Young's modulus, elastic constant C44, density and bulk modulus of crystals that contain strontium

For 12 crystals that contain strontium I computed the Young's modulus, elastic constant C44, density and bulk modulus using LDA as implemented in VASP. The values are collected below. Measured volumes are usually slightly larger than those from LDA, so the densities given here are likely slightly too high. Calculations like these do not show whether all of these crystals can be made, and some of them exist only on paper.

| crystal | structure | Young's modulus (GPa) | C44 (GPa) | density (g/cm³) | bulk modulus (GPa) |
|---|---|---|---|---|---|
| SrTiO3 | cubic perovskite | 310.80 | 118.3 | 5.291 | 201 |
| SrCaTi2O6 | Fm-3m | 303.34 | 109.8 | 4.697 | 203 |
| SrTi2SnO6 | Fm-3m | 281.17 | 105.0 | 5.719 | 203 |
| SrHf2PbO6 | Fm-3m | 262.34 | 79.2 | 9.200 | 191 |
| Sr2ZrSnO6 | Fm-3m | 243.50 | 78.6 | 5.955 | 175 |
| SrZr2PbO6 | Fm-3m | 235.30 | 70.0 | 6.862 | 180 |
| SrO | NiAs type | 134.37 | 45.4 | 5.348 | 100 |
| Sr2NCl | R-3m | 88.81 | 35.8 | 4.319 | 61 |
| SrS | rock salt | 91.58 | 26.7 | 3.842 | 58 |
| SrNbSeO2 | P4/mmm | 155.91 | 20.6 | 5.789 | 135 |
| SrTe | rock salt | 58.75 | 15.3 | 5.111 | 39 |
| SrNbTeO2 | P4/mmm | 117.62 | 10.2 | 6.016 | 112 |

Where the elastic constant C44 is higher, the Young's modulus tends to be higher too, with some exceptions. An exception I find is Sr2NCl, whose elastic constant C44 (35.8 GPa) is higher than that of SrNbSeO2 (20.6 GPa) while its Young's modulus (88.81 GPa) is lower than that of SrNbSeO2 (155.91 GPa).

Of all entries, SrTiO3 comes out with the highest elastic constant C44 (118.3 GPa), while SrNbTeO2 has the lowest (10.2 GPa). Averaged over the 3 crystals that contain titanium, the elastic constant C44 is 111.0 GPa. For the rest it is 42.4 GPa.